The table lists the change in volume per atom, substitution energy and distance to the site's neighbours of 13 chlorine-doped crystals that contain selenium, calculated with MACE-MPA-0+D3(BJ) in MACE 0.3.16.

```
crystal     crystal structure                      defect  change in volume (%)  substitution energy (eV)  mean distance to neighbours (Å)
Ga2SeS                    R3m  Cl-doped, cell of 28 atoms                 −1.26                     −0.27                           2.4678
WSeS                    P-3m1  Cl-doped, cell of 24 atoms                  0.14                      0.12                           2.4780
W2SeS3                   P3m1  Cl-doped, cell of 24 atoms                 −0.09                      0.16                           2.4898
Al2SeS                    R3m  Cl-doped, cell of 32 atoms                  0.14                      0.30                           2.4949
W3MoSe5S3                P3m1  Cl-doped, cell of 36 atoms                 −0.06                      0.14                           2.5238
MoSe2                P6_3/mmc  Cl-doped, cell of 24 atoms                  0.62                      0.07                           2.5348
Ga2Se3                 I4_1md  Cl-doped, cell of 40 atoms                 −0.75                     −0.60                           2.5454
GaIn3Se2S2               P3m1  Cl-doped, cell of 32 atoms                 −0.45                     −0.45                           2.5683
MgZnSeS                  P3m1  Cl-doped, cell of 36 atoms                 −0.15                     −0.27                           2.6244
Zn2TeSe                 P-4m2  Cl-doped, cell of 32 atoms                  0.39                      0.00                           2.6814
SnSeS                    P3m1  Cl-doped, cell of 27 atoms                  0.62                     −0.70                           2.7832
SnSe2               CdI2 type  Cl-doped, cell of 27 atoms                 −0.11                     −1.12                           2.8166
Sb4Te5Se                 P2/m  Cl-doped, cell of 40 atoms                  0.62                     −0.46                           3.1280
```

In the table, Cl-doped SnSe2 has the lowest substitution energy, −1.12 eV, and Cl-doped Al2SeS the highest, 0.30 eV. Crystals with a higher substitution energy tend to have a smaller distance to the site's neighbours. Cl-doped W3MoSe5S3 and Cl-doped Ga2SeS do not follow this: Cl-doped W3MoSe5S3 has the higher substitution energy (0.14 eV against −0.27 eV), but its distance to the site's neighbours is larger (2.5238 Å against 2.4678 Å). A further exception: Cl-doped Zn2TeSe has the higher substitution energy (0.00 eV against −0.60 eV for Cl-doped Ga2Se3), yet its distance to the site's neighbours is larger (2.6814 Å against 2.5454 Å). Splitting the table into the 3 crystals that contain tungsten and the rest gives mean substitution energies of 0.14 eV and −0.35 eV. The defects are neutral, and their energies are for atoms exchanged with the pure elements.